For 20 crystals that contain molybdenum, the table gives the minimum direct gaps. The calculations used LDA as implemented in GPAW. Before these calculations, the structures were relaxed with rev-vdW-DF2. The mean atomic mass needs no calculation. It follows from the formula.

| crystal | mean atomic mass (u) | minimum direct gap (eV) |
|---|---|---|
| MoSeS (P6_3mc) | 69.0 | 1.53 |
| Mo4Te5Se3 (P3m1) | 104.9 | 0.95 |
| Mo2SeS3 (P3m1) | 61.2 | 1.27 |
| WMoSe4 (Pmma) | 99.3 | 1.09 |
| Mo2Te3S (P3m1) | 101.1 | 0.56 |
| WMoO4 (P-6m2) | 57.3 | 1.24 |
| Mo2Te2SeS (P3m1) | 93.0 | 0.33 |
| W3MoTe8 (P-6m2) | 139.0 | 0.88 |
| WMo2S6 (P3m1) | 63.1 | 1.51 |
| MoSiN2F4 (Amm2) | 28.5 | 2.14 |
| WMo3Te6Se2 (Cm) | 116.3 | 0.92 |
| WMoS4 (Pmma) | 68.0 | 1.43 |
| WMoTe4 (C2/m) | 131.7 | 0.93 |
| WMoS4 (P-3m1) | 68.0 | 1.48 |
| W3MoSe6S2 (P3m1) | 98.8 | 0.67 |
| Mo2Te3Se (P3m1) | 108.9 | 0.84 |
| WMoTe4 (Pmma) | 131.7 | 0.80 |
| W3MoSe3S5 (Pm) | 87.1 | 1.28 |
| WMoSe4 (P-6m2) | 99.3 | 1.27 |
| WMoSe4 (P-3m1) | 99.3 | 1.26 |

The minimum direct gap is largest for MoSiN2F4 and smallest for Mo2Te2SeS. The minimum direct gap tends to fall as the mean atomic mass rises.

WMoTe4 (C2/m) and Mo2Te2SeS go against this tendency. The mean atomic mass of WMoTe4 (C2/m) is higher (131.7 u against 93.0 u), yet its minimum direct gap is larger (0.93 eV against 0.33 eV). The mean minimum direct gap is 0.78 eV over the 8 crystals that contain tellurium and 1.35 eV over the remaining ones. Down the group, the minimum direct gap falls at each step: WMoS4 (Pmma) 1.43 eV, WMoSe4 (Pmma) 1.09 eV, WMoTe4 (Pmma) 0.80 eV.